Below are the formation energy, minimum optical phonon frequency, mean nearest-neighbour distance and maximum zone-centre phonon frequency without LO shift of 15 crystals of space group R3 that contain germanium. All values come from SevenNet-l3i5 calculations run in SevenNet.

```
crystal     formation energy (eV/atom)  min. optical phonon at Γ (cm⁻¹)  mean nearest-neighbour distance (Å)  max. phonon at Γ, no LO shift (cm⁻¹)
Ge3Sn3N8                         0.190                            89.46                                 1.91                                757.09
Si3Ge3N8                        -0.518                           162.83                                 1.78                                890.78
ZnCdGe2O6                       -1.479                            83.03                                 1.95                                648.24
Co3IrSi3Ge                      -0.519                            87.61                                 2.34                                401.25
MgCdGeSnO6                      -1.746                           120.88                                 2.00                                625.79
MgTi2GeO6                       -2.524                          -123.51                                 1.94                                617.51
Co4Si3Ge                        -0.525                           155.10                                 2.34                                394.50
Cd2GeSnO6                       -1.360                            81.25                                 2.01                                667.89
Ge3Sn3As8                        0.134                            21.67                                 2.56                                216.63
Mg2GeSnSe6                      -0.547                            55.28                                 2.63                                214.92
Mg2GeSnS6                       -0.671                            79.22                                 2.47                                331.95
Ru4Si3Ge                        -0.550                           109.86                                 2.41                                416.39
Os4Si3Ge                        -0.261                            85.72                                 2.42                                424.16
Co3PtSi3Ge                      -0.479                            86.21                                 2.37                                378.09
Ti2CdGeO6                       -2.226                            92.99                                 1.96                                650.83
```

Broadly speaking, the crystals whose mean nearest-neighbour distance is larger are the ones whose maximum zone-centre phonon frequency without LO shift is lower. The trend does not hold for Cd2GeSnO6 and MgTi2GeO6. The mean nearest-neighbour distance is 2.01 Å for Cd2GeSnO6 and 1.94 Å for MgTi2GeO6, while the maximum zone-centre phonon frequency without LO shift is 667.89 cm⁻¹ for Cd2GeSnO6, which is higher than the 617.51 cm⁻¹ of MgTi2GeO6. For the mean nearest-neighbour distance, the range runs from 1.78 Å for Si3Ge3N8 up to 2.63 Å for Mg2GeSnSe6.

The phonon frequencies are listed with imaginary values shown as negative numbers. Any such value tells us the structure isn't stable in this form.